The following 7 crystals that contain fluorine were calculated with PBEsol+D3(BJ). The program was GPAW 26.7.0. The table shows their band gap and effective electron mass. The crystal structures had been relaxed beforehand with PBE. The mean atomic mass is not a result of the calculations. It follows directly from the formula.

| crystal | band gap (eV) | mean atomic mass (u) | electron mass (mₑ) |
|---|---|---|---|
| KGaF4 (I4/mcm) | 4.65 | 31 | 0.70 |
| KInF4 (I4/mcm) | 3.32 | 38 | 0.56 |
| BaSrF4 (Fd-3m) | 6.28 | 50 | 0.50 |
| KTlF4 (I4/mcm) | 2.40 | 53 | 0.70 |
| Cs2HF (R-3m) | 3.04 | 71 | 0.53 |
| CsPbCl2F (Cmmm) | 2.23 | 86 | 0.31 |
| Cs2Pb2Cl5F (Amm2) | 2.34 | 88 | 0.31 |

An inverse trend is visible. Crystals with a higher mean atomic mass mostly show a smaller band gap. Not every pair follows this. BaSrF4 has a mean atomic mass of 50 u, and KGaF4 one of 31 u. The band gap of BaSrF4 is larger, however, at 6.28 eV compared with 4.65 eV. The 3 crystals that contain caesium have a mean band gap of 2.54 eV. For the others, the mean is 4.16 eV. Going down the group in the series KGaF4 4.65 eV, KInF4 3.32 eV, KTlF4 2.40 eV, the band gap falls steadily.